### How films with (100) faces differ in mean nearest-neighbour distance and surface energy

For 19 films with (100) faces, the mean nearest-neighbour distance and surface energy shown below come from calculations with SevenNet-l3i5, run in SevenNet 0.13.0.

| crystal | crystal structure | film | mean nearest-neighbour distance (Å) | surface energy (J/m²) |
|---|---|---|---|---|
| Sn(100) | I4_1/amd | 11.9 Å | 3.0349 | 0.3 |
| Pb5Se4S(100) | Immm | 4.4 Å | 2.8099 | 0.2 |
| AlSb(100) | I-4m2 | 8.2 Å | 2.7934 | 0.5 |
| NbWSi4(100) | C2/m | 8.0 Å | 2.6259 | 1.6 |
| CrWSi4(100) | C2/m | 3.8 Å | 2.5298 | 1.2 |
| NbNi3(100) | I4/mmm | 7.2 Å | 2.5216 | 1.9 |
| NiPdGe2(100) | Pmn2_1 | 8.8 Å | 2.4121 | 1.0 |
| TiCoSi(100) | Pnma | 9.2 Å | 2.3432 | 2.2 |
| Mg5ZnO6(100) | C2/m | 6.3 Å | 2.1186 | 0.9 |
| HfO2(100) | P4_2/nmc | 10.7 Å | 2.0358 | 1.0 |
| NbCrC(100) | P4/nmm | 4.6 Å | 2.0113 | 3.0 |
| ZrTiO4(100) | C2/m | 12.2 Å | 1.9153 | 0.8 |
| TiRuO4(100) | Cmmm | 6.4 Å | 1.8990 | 0.8 |
| Ga2O3(100) | C2/m | 17.9 Å | 1.8853 | 0.4 |
| GeO2(100) | rutile | 13.3 Å | 1.8813 | 0.8 |
| TiO2(100) | P4_2/mnm | 9.2 Å | 1.8540 | 0.6 |
| SiGeO4(100) | P-42_1m | 8.6 Å | 1.7794 | 0.9 |
| TiSiO4(100) | Pmn2_1 | 8.5 Å | 1.7448 | 1.3 |
| BeO(100) | P4_2/mnm | 11.5 Å | 1.5905 | 0.8 |

Looking at surface energy alone, NbCrC(100) leads with 3.0 J/m², and Pb5Se4S(100) trails with 0.2 J/m². Knowing the surface energy of a crystal here says little about its mean nearest-neighbour distance. The 3 crystals that contain niobium have a mean surface energy of 2.2 J/m², the others one of 0.9 J/m².